# A look at outward shift of the neighbours, maximum shift of a host atom and defect formation energy in sulfur vacancies

The table below lists the outward shift of the neighbours, maximum shift of a host atom and defect formation energy of 9 sulfur vacancies, all calculated with PBE in GPAW 26.7.0.

| crystal | crystal structure | defect | mean outward shift of neighbours (Å) | max. shift of a host atom (Å) | defect formation energy (eV) |
|---|---|---|---|---|---|
| AlInCdS4 | – | S vacancy (next to 3 Cd and 1 In), sheet, cell of 27 atoms | -0.22 | 0.952 | 1.1 |
| Sn4SeS7 | R3m | S vacancy (site 3 of 3), cell of 23 atoms | 0.07 | 0.607 | 1.4 |
| SnS2 | – | S vacancy, sheet, cell of 35 atoms | 0.11 | 0.588 | 1.0 |
| AlGaS3 | C2/m | S vacancy (next to 1 Al and 2 Ga), cell of 29 atoms | -0.16 | 0.522 | 1.6 |
| NbTl3Se2S2 | Fmm2 | S vacancy, cell of 31 atoms | 0.13 | 0.399 | 3.7 |
| Hf3TeS5 | – | S vacancy (site 4 of 5), sheet, cell of 26 atoms | 0.32 | 0.336 | 3.8 |
| BaTaS3 | P6_3/mmc | S vacancy, cell of 29 atoms | 0.16 | 0.204 | 2.9 |
| SrCaTeS | R3m | S vacancy, cell of 27 atoms | 0.04 | 0.073 | 4.7 |
| Pb2SeS | R-3m | S vacancy, cell of 27 atoms | -0.04 | 0.048 | 2.0 |

Looking at defect formation energy alone, the S vacancy in SrCaTeS leads with 4.7 eV, and the S vacancy in SnS2 trails with 1.0 eV. As a rule, the maximum shift of a host atom falls as the defect formation energy rises in this table. The S vacancy in Hf3TeS5 and the S vacancy in Pb2SeS go against this tendency. The S vacancy in Hf3TeS5 has the higher defect formation energy (3.8 eV against 2.0 eV), yet its maximum shift of a host atom is larger than that of the S vacancy in Pb2SeS: 0.336 Å compared with 0.048 Å.

Only neutral defects are considered, and the energies count atoms as exchanged with the pure elements.